## Selected point defects in crystals that contain lithium and their calculated distance to the site's neighbours and change in volume per atom

Listed below are 12 point defects in crystals that contain lithium together with their distance to the site's neighbours and change in volume per atom. These quantities were computed with PBEsol, and the calculations were run in GPAW.

```
crystal,crystal structure,defect,mean distance to neighbours (Å),change in volume (%)
LiFeP,P4/nmm,12.5% Cr,2.2676,0.6
LiTiS2,P-3m1,5.56% As,2.5406,0.9
LiCl,R-3m,"3.7% S, +1% biaxial strain in the (111) plane",2.5556,-0.5
Li2GaRh,F-43m,"Ir-doped, cell of 32 atoms",2.5751,0.0
NaLiY2S4,C2/m,25% Hf,2.5823,-3.8
LiAl,Fd-3m,12.5% Zn,2.6608,-2.3
Li4ZnAg2Ge,R3m,"Ga-doped, cell of 32 atoms",2.6876,0.1
LiZnP,half-Heusler,"Pb-doped, cell of 48 atoms",2.7085,3.9
Li2Ga,Cmcm,"Ge-doped, cell of 36 atoms",2.8716,-0.5
Li3Pb,Fm-3m,"In-doped, cell of 32 atoms",2.8928,-0.2
LiZnSb,P6_3mc,"In-doped, cell of 24 atoms",2.9430,3.3
Li,hcp,"Sc-doped, cell of 72 atoms",3.1120,-0.1
```

The change in volume per atom ranges from -3.8 % for NaLiY2S4 with 25% Hf to 3.9 % for Pb-doped LiZnP. The values given here reveal no systematic dependence of the distance to the site's neighbours on the change in volume per atom. A comparison of averages gives a mean change in volume per atom of 2.4 % for the 3 crystals that contain zinc, against -0.7 % for all other entries.